**Density of states near the Fermi level and volume per atom of crystals of space group P4/nmm from calculation**

For 8 crystals of space group P4/nmm, the following table gives the density of states near the Fermi level and volume per atom. These values come from calculations with r2SCAN, carried out in the unnamed plane-wave code.

| crystal | DOS within 0.2 eV of the Fermi level (states/eV per atom) | volume per atom (Å³) |
|---|---|---|
| PaSb2 | 1.0 | 27.402 |
| LaZnSbS | 0.1 | 25.613 |
| LaPd2Sb2 | 0.3 | 22.983 |
| CaCu2Sn2 | 0.4 | 20.956 |
| CaNiGe | 0.7 | 19.085 |
| ThPt2Si2 | 0.3 | 17.925 |
| TiAl | 0.9 | 16.291 |
| SnSO | 0.4 | 16.209 |

In this table, the volume per atom and the density of states near the Fermi level show no clear relation to each other. Although TiAl and SnSO hardly differ in volume per atom (16.291 Å³ and 16.209 Å³), they are clearly apart in density of states near the Fermi level, the values being 0.9 states/eV per atom for TiAl and 0.4 states/eV per atom for SnSO.